This table collects LDA results for the Fermi velocity and formation energy of 6 crystals that contain nickel. I performed the calculations with VASP.

<table>
<tr><th>crystal</th><th>mean Fermi velocity (×10⁵ m/s)</th><th>formation energy (eV/atom)</th></tr>
<tr><td>NiSe (NiAs type)</td><td>4.349</td><td>−0.317</td></tr>
<tr><td>NiB (Cmcm)</td><td>4.923</td><td>−0.310</td></tr>
<tr><td>CoNiB2 (P4/mmm)</td><td>3.416</td><td>−0.113</td></tr>
<tr><td>FeNiPtIr (P2/m)</td><td>3.261</td><td>−0.003</td></tr>
<tr><td>Ni2CuRh (Cmmm)</td><td>2.360</td><td>0.048</td></tr>
<tr><td>Ni3Pd (Pmm2)</td><td>1.750</td><td>0.092</td></tr>
</table>

The formation energy ranges from −0.317 eV/atom for NiSe to 0.092 eV/atom for Ni3Pd. Across the table, the Fermi velocity and the formation energy broadly move in opposite directions. Compare NiB and NiSe. The Fermi velocity of NiB is higher (4.923 ×10⁵ m/s against 4.349 ×10⁵ m/s), but its formation energy is higher (−0.310 eV/atom against −0.317 eV/atom), contrary to the tendency.